# Table of density and volume per atom for crystals that contain zirconium

For 6 crystals that contain zirconium I ran PBEsol+D3(BJ)+ATM calculations in GPAW. The table shows the resulting density and volume per atom. The mean atomic mass in the table is taken from the formula and is not a calculation result.

| crystal | structure | mean atomic mass (u) | density (g/cm³) | volume per atom (Å³) |
|---|---|---|---|---|
| Zr2AlSi | Amm2 | 59.38 | 5.54 | 17.80 |
| ZrS | rock salt | 61.64 | 6.13 | 16.70 |
| PbZrO3 | cubic perovskite | 69.28 | 8.27 | 13.91 |
| ZrC | NiAs type | 51.62 | 6.89 | 12.44 |
| ZrC | rock salt | 51.62 | 6.89 | 12.44 |
| ZrTiN2 | P4/mmm | 41.78 | 6.64 | 10.45 |

In general, the mean atomic mass and the volume per atom go up together here. Where the mean atomic mass is higher, the volume per atom tends to be larger too. One case that doesn't fit is PbZrO3 compared with Zr2AlSi. The mean atomic mass of PbZrO3 is 69.28 u and that of Zr2AlSi is 59.38 u, but the volume per atom of PbZrO3 (13.91 Å³) is smaller than the 17.80 Å³ of Zr2AlSi.